**Table of shear modulus, density and formation energy for crystals that contain nickel**

We calculate the shear modulus, density and formation energy of 10 crystals that contain nickel. We use PET-OMat-S and run the calculations in UPET 0.3.1. The table below shows the results. We list the mean atomic mass for comparison. It comes from the formula, not from the calculations.

```
crystal      structure  mean atomic mass (u)  shear modulus (GPa)  density (g/cm³)  formation energy (eV/atom)
Ta3NiC4           Immm                    81                143.3             12.9                     -0.1763
Co3NiCu           Imm2                    60                 84.4              9.0                      0.0554
Ni3PdSi8         Pm-3m                    42                 26.6              5.0                     -0.3019
SrNi5           P6/mmm                    64                 55.4              7.3                     -0.0165
Al6Co2Ni         P-31m                    38                 47.7              4.6                     -0.2432
AlNiCu2           Cmmm                    53                 41.3              7.3                     -0.1732
Co2Ni2Si7Sn       Fmm2                    46                 48.9              5.5                     -0.3196
YNiIr             Pma2                   113                 61.7             11.2                     -0.6608
Ca2NiH4           Cmmm                    20                 27.3              2.7                     -0.4120
FeCoNi9Pt         P3m1                    70                 90.7             10.2                     -0.0397
```

Crystals with a higher shear modulus mostly have a higher density as well. AlNiCu2 has a shear modulus of 41.3 GPa and a density of 7.3 g/cm³. Co2Ni2Si7Sn has a higher shear modulus, 48.9 GPa. Its density, 5.5 g/cm³, is nonetheless lower. This pair goes against the trend. Ta3NiC4 has the highest shear modulus in the table, at 143.3 GPa. Ni3PdSi8 has the lowest, at 26.6 GPa.